### Crystals of space group Imm2 with their calculated density and shear modulus

The density and shear modulus of 15 crystals of space group Imm2 are collected here. Each value is the result of a calculation with PET-OMat-S in UPET 0.3.1.

| crystal | density (g/cm³) | shear modulus (GPa) |
|---|---|---|
| Cd2HgSeS2 | 5.7 | 16 |
| CdHg2S3 | 6.3 | 17 |
| SrEuSi2Ge2 | 5.2 | 21 |
| SrEuSiGe3 | 5.5 | 22 |
| Ge7Sn3 | 5.2 | 33 |
| Al2GaP3 | 2.9 | 48 |
| VNiPd | 9.2 | 69 |
| NiCuRh | 10.1 | 69 |
| TaNbMo2 | 11.4 | 72 |
| CoNiCu | 9.0 | 75 |
| TaVP2 | 8.3 | 107 |
| Ta2Mo2Si7Ge | 7.9 | 140 |
| Ta2Nb2MoC5 | 10.5 | 169 |
| TaNbMoC3 | 10.2 | 175 |
| TiTaN2 | 10.3 | 202 |

The density is highest for TaNbMo2, at 11.4 g/cm³, and lowest for Al2GaP3, at 2.9 g/cm³. Crystals with a higher density tend to have a higher shear modulus as well. Not every crystal fits. Cd2HgSeS2 has the higher density (5.7 g/cm³, against 2.9 g/cm³ for Al2GaP3) but the lower shear modulus (16 GPa, against 48 GPa). Likewise, NiCuRh has a higher density than Ta2Mo2Si7Ge (10.1 g/cm³ against 7.9 g/cm³), while its shear modulus is lower (69 GPa against 140 GPa).